Films that contain rhodium, calculated density of states near the Fermi level and work function

We calculated the density of states near the Fermi level and work function of 11 films that contain rhodium with PBEsol, using Quantum ESPRESSO. The results are collected in the table.

| crystal | crystal structure | film | DOS within 0.2 eV of the Fermi level (states/eV per atom) | work function (eV) |
|---|---|---|---|---|
| Li2GaRh(110) | F-43m | 8.4 Å | 0.432 | 3.7 |
| Al2CuRh(110) | P4/mmm | 6.3 Å | 0.439 | 4.8 |
| BaSrRh4Ge4(010) | C2/m | 8.4 Å | 0.538 | 3.9 |
| MgRh(110) | CsCl type | 10.9 Å | 0.816 | 4.4 |
| Mg5Rh3Ir2(110) | – | 11 Å, Ir at the surface | 0.956 | 4.4 |
| AlCoRh(11-20) | P3m1 | 6.7 Å | 1.092 | 4.4 |
| V2CoRhGe2(100) | Pmn2_1 | 3.7 Å | 1.210 | 4.7 |
| RhMo(11-20) | WC type | 8.2 Å | 1.227 | 4.5 |
| RhIr3(010) | C2/m | 8.1 Å | 1.292 | 5.0 |
| PdRh(0001) | – | 9 Å, Pd at the surface | 1.616 | 5.2 |
| PtRh(10-10) | R-3m | 6.3 Å | 1.780 | 5.3 |

In most cases, the crystals with the larger work function also showed the higher density of states near the Fermi level. The trend did not hold for Al2CuRh(110) and AlCoRh(11-20): Al2CuRh(110) had the larger work function (4.8 eV, against 4.4 eV for AlCoRh(11-20)), but its density of states near the Fermi level, 0.439 states/eV per atom, was lower than that of AlCoRh(11-20), 1.092 states/eV per atom. Of the crystals in the table, PtRh(10-10) had the largest work function (5.3 eV) and Li2GaRh(110) the smallest work function (3.7 eV).